The table lists the band gaps of 9 crystals of space group P2/c, calculated with LDA in Quantum ESPRESSO. All structures had been relaxed with r2SCAN before these calculations. The mean atomic mass is not a computed result. It follows from the chemical formula.

```
crystal,mean atomic mass (u),band gap (eV)
TaAlO4,45.32,3.594
TaInO4,59.96,3.534
ScNbO4,33.64,3.505
HfSnO4,60.20,3.320
Hf2N2O,80.20,2.003
TaNbAs4,95.59,0.000
TiMoSi4,42.69,0.000
TiMoGe4,72.39,0.000
TiAl4Mo,41.96,0.000
```

Within this set, the band gap does not follow the mean atomic mass in any recognizable way. Dividing the table by whether the crystals contain oxygen gives 5 crystals with a mean band gap of 3.191 eV and a remainder with a mean of 0.000 eV.

With LDA, calculated band gaps tend to fall below the measured values.